Calculated distance to the site's neighbours and change in volume per atom of lead-doped crystals

Listed here are distance to the site's neighbours and change in volume per atom for 11 lead-doped crystals. The values were obtained from calculations with LDA in VASP 6.6.1.

```
crystal    crystal structure                      defect  mean distance to neighbours (Å)  change in volume (%)
LuScO3                  P3m1  Pb-doped, cell of 30 atoms                           2.2326                   2.7
ScAlInN3                P3m1  Pb-doped, cell of 24 atoms                           2.3640                   2.4
GaBP2                    R3m  Pb-doped, cell of 28 atoms                           2.4843                   2.4
Ga4AsP3                P-4m2  Pb-doped, cell of 32 atoms                           2.6335                   2.7
InP                 wurtzite  Pb-doped, cell of 36 atoms                           2.6536                   1.4
Al4CuRu                 R-3m  Pb-doped, cell of 24 atoms                           2.6602                   1.8
Ag3SbS3                  R3c  Pb-doped, cell of 28 atoms                           2.7008                  -0.5
AuSn               NiAs type  Pb-doped, cell of 32 atoms                           2.9229                   0.5
Zr4CdSnC2              P-6m2  Pb-doped, cell of 32 atoms                           3.1992                   0.4
In3Ag3Sn2               P3m1  Pb-doped, cell of 32 atoms                           3.3191                   1.1
La2Sb                 I4/mmm  Pb-doped, cell of 30 atoms                           3.3367                   0.5
```

Crystals with a larger distance to the site's neighbours mostly have a smaller change in volume per atom. Not all crystals follow this pattern. For Pb-doped In3Ag3Sn2, the distance to the site's neighbours is 3.3191 Å and thus larger than the 2.7008 Å of Pb-doped Ag3SbS3, while the change in volume per atom of Pb-doped In3Ag3Sn2 (1.1 %) is larger than that of Pb-doped Ag3SbS3 (-0.5 %). A second departure is seen between Pb-doped Ga4AsP3 and Pb-doped ScAlInN3. The distance to the site's neighbours is larger for Pb-doped Ga4AsP3 (2.6335 Å) than for Pb-doped ScAlInN3 (2.3640 Å), whereas the change in volume per atom is larger for Pb-doped Ga4AsP3 (2.7 %) than for Pb-doped ScAlInN3 (2.4 %). Although the distance to the site's neighbours is almost equal for Pb-doped Al4CuRu (2.6602 Å) and Pb-doped Ag3SbS3 (2.7008 Å), the change in volume per atom differs clearly, at 1.8 % against -0.5 %.